The values of density, volume per atom and formation energy in this table are calculated, not measured. They come from PBEsol runs in the unnamed plane-wave code for 9 crystals that contain zinc. Unlike the other columns, the mean atomic mass follows directly from the formula.

| crystal | structure | density (g/cm³) | mean atomic mass (u) | volume per atom (Å³) | formation energy (eV/atom) |
|---|---|---|---|---|---|
| Mg5ZnO6 | P4/mmm | 4.156 | 23.57 | 9.4 | −2.536 |
| Zn3CdO4 | Pm-3m | 7.255 | 46.57 | 10.7 | −1.193 |
| Mg5ZnO6 | Amm2 | 3.522 | 23.57 | 11.1 | −2.489 |
| ScZn2SbO6 | Fm-3m | 5.344 | 39.35 | 12.2 | −1.388 |
| ZnBi2O6 | Pmn2_1 | 8.006 | 64.37 | 13.4 | −0.880 |
| MgZnCd3O5 | Cm | 5.926 | 50.69 | 14.2 | −1.410 |
| ZnAlCuSe3 | Cm | 5.017 | 65.47 | 21.7 | −0.611 |
| Zn4PbSe5 | R3m | 5.775 | 86.36 | 24.8 | −0.557 |
| ZnCdSe2 | Cm | 5.548 | 83.93 | 25.1 | −0.601 |

Of all entries, ZnCdSe2 shows the largest volume per atom (25.1 Å³). The smallest volume per atom belongs to Mg5ZnO6 (P4/mmm) (9.4 Å³). Crystals with a higher mean atomic mass mostly have a larger volume per atom as well. The tendency has exceptions. Zn3CdO4 and Mg5ZnO6 (Amm2) do not fit the tendency. The mean atomic mass is 46.57 u for Zn3CdO4 and 23.57 u for Mg5ZnO6 (Amm2). The volume per atom is 10.7 Å³ for Zn3CdO4 and 11.1 Å³ for Mg5ZnO6 (Amm2), so the volume per atom of Zn3CdO4 is smaller.